Computed surface energy, electron affinity and band gap for films with (100) faces that contain sulfur

For 6 films with (100) faces that contain sulfur, the surface energy, electron affinity and band gap were calculated with PBE using Quantum ESPRESSO and are given below.

| crystal | crystal structure | film | surface energy (J/m²) | electron affinity (eV) | band gap (eV) |
|---|---|---|---|---|---|
| TlBiSeS(100) | C2/m | 7.5 Å | 0.15 | 3.443 | 0.938 |
| Pb3SeS2(100) | Imm2 | 8.6 Å | 0.21 | 3.566 | 1.212 |
| Cd5Te2S3(100) | I-4m2 | 8.8 Å | 0.25 | 4.231 | 1.078 |
| Zn5TeSeS3(100) | Imm2 | 6.0 Å | 0.35 | 3.780 | 1.368 |
| ZnCu2PbS4(100) | I-4 | 5.5 Å | 0.37 | 4.311 | 0.659 |
| Al2SeS(100) | Pmn2_1 | 9.4 Å | 0.57 | 4.128 | 1.058 |

Among these crystals, the electron affinity of ZnCu2PbS4(100) is largest, at 4.311 eV. That of TlBiSeS(100) is smallest, at 3.443 eV. Crystals with a higher surface energy tend to have a larger electron affinity as well. Zn5TeSeS3(100) departs from this trend: its surface energy of 0.35 J/m² exceeds the 0.25 J/m² of Cd5Te2S3(100), yet its electron affinity of 3.780 eV is smaller than the 4.231 eV of Cd5Te2S3(100).